**Crystals of space group P3m1: maximum zone-centre phonon frequency without LO shift, estimated Vickers hardness and mean nearest-neighbour distance**

The maximum zone-centre phonon frequency without LO shift, estimated Vickers hardness and mean nearest-neighbour distance given here for 7 crystals of space group P3m1 are computed values. They come from PET-OMat-S calculations carried out with UPET 0.3.1.

```json
[
  {"crystal": "Al2GaIn3Sb6", "max. phonon at Γ, no LO shift (cm⁻¹)": 301.0, "estimated Vickers hardness (GPa)": 3.2, "mean nearest-neighbour distance (Å)": 2.75},
  {"crystal": "Al3Sb2As", "max. phonon at Γ, no LO shift (cm⁻¹)": 351.3, "estimated Vickers hardness (GPa)": 4.6, "mean nearest-neighbour distance (Å)": 2.60},
  {"crystal": "Ga6Sb3As2P", "max. phonon at Γ, no LO shift (cm⁻¹)": 331.2, "estimated Vickers hardness (GPa)": 4.8, "mean nearest-neighbour distance (Å)": 2.53},
  {"crystal": "GaIn2P3", "max. phonon at Γ, no LO shift (cm⁻¹)": 344.8, "estimated Vickers hardness (GPa)": 5.2, "mean nearest-neighbour distance (Å)": 2.48},
  {"crystal": "Al2InAsN2", "max. phonon at Γ, no LO shift (cm⁻¹)": 691.4, "estimated Vickers hardness (GPa)": 7.7, "mean nearest-neighbour distance (Å)": 2.06},
  {"crystal": "GaAlN2", "max. phonon at Γ, no LO shift (cm⁻¹)": 686.6, "estimated Vickers hardness (GPa)": 17.7, "mean nearest-neighbour distance (Å)": 1.92},
  {"crystal": "Si4SnC5", "max. phonon at Γ, no LO shift (cm⁻¹)": 913.3, "estimated Vickers hardness (GPa)": 22.7, "mean nearest-neighbour distance (Å)": 1.91}
]
```

The estimated Vickers hardness of Si4SnC5 is the highest in this set, at 22.7 GPa. At the other end, Al2GaIn3Sb6 has an estimated Vickers hardness of 3.2 GPa. The order by mean nearest-neighbour distance is the order by estimated Vickers hardness turned around, with no exception. The mean estimated Vickers hardness is 4.2 GPa for the 3 crystals that contain antimony. It is 13.3 GPa for all other crystals listed.